# A table of net spin moment per atom, band gap on the k-point mesh and formation energy for crystals of space group R-3m

The following table gives 7 crystals of space group R-3m together with their net spin moment per atom, band gap on the k-point mesh and formation energy, as obtained from PBE+U calculations run in VASP. A gap below 0.1 eV counts as zero. The mean atomic mass, by contrast, is not a result of the calculations. It can be found from the formula.

| crystal | net moment per atom (μB) | gap on the k-point mesh (eV) | formation energy (eV/atom) | mean atomic mass (u) |
|---|---|---|---|---|
| Na5CrNi4O10 | 0.3 | 0.00 | −1.520 | 28.09 |
| Zn2Fe3NiO8 | 1.1 | 0.00 | −1.620 | 34.64 |
| MnCu5F8 | 0.4 | 0.00 | −1.637 | 37.48 |
| Cr4PbO8 | 0.8 | 0.00 | −2.032 | 41.78 |
| Cr3Ag2SbO8 | 0.0 | 0.75 | −1.771 | 44.39 |
| Y4Hf3MnO14 | 0.1 | 1.95 | −3.740 | 53.18 |
| Gd2Al6AuSi4 | 1.1 | 0.00 | −0.385 | 60.44 |

If you sort the table by net spin moment per atom, you will find that a larger net spin moment per atom generally means a smaller band gap on the k-point mesh. Look at Y4Hf3MnO14 and Cr3Ag2SbO8 to see that the rule is not strict: Y4Hf3MnO14 has a larger net spin moment per atom (0.1 μB against 0.0 μB), but a larger band gap on the k-point mesh (1.95 eV against 0.75 eV).